This page collects calculated densities of states near the Fermi level for 14 crystals of space group Fmmm. The calculations used PBE as implemented in GPAW 26.7.0. Only the mean atomic mass is not a calculated value. It is derived from the formula.

\begin{tabular}{lrr}
\hline
crystal & DOS within 0.2 eV of the Fermi level (states/eV per atom) & mean atomic mass (u) \\
\hline
Ti2VSi6 & 0.66 & 35.02 \\
CaCo2CO & 0.48 & 37.19 \\
CoNiB & 0.86 & 42.81 \\
AlGaCu & 0.35 & 53.42 \\
CoRuB & 0.94 & 56.94 \\
AlCuSn & 0.39 & 69.75 \\
NbW2Si6 & 0.28 & 69.90 \\
W2MoSi6 & 0.08 & 70.24 \\
ZrMoSi & 0.78 & 71.75 \\
CaSbBr & 0.27 & 80.58 \\
GeSn & 0.40 & 95.67 \\
SrSbBr & 0.54 & 96.43 \\
MnSnBi & 0.62 & 127.54 \\
Hg2TeSe & 0.49 & 151.94 \\
\hline
\end{tabular}

CoRuB has the highest density of states near the Fermi level, at 0.94 states/eV per atom. W2MoSi6 has the lowest, at 0.08 states/eV per atom. Knowing the mean atomic mass of a crystal in this table says little about its density of states near the Fermi level. Among the 3 crystals that contain cobalt, the density of states near the Fermi level averages 0.76 states/eV per atom. The other crystals average 0.44 states/eV per atom.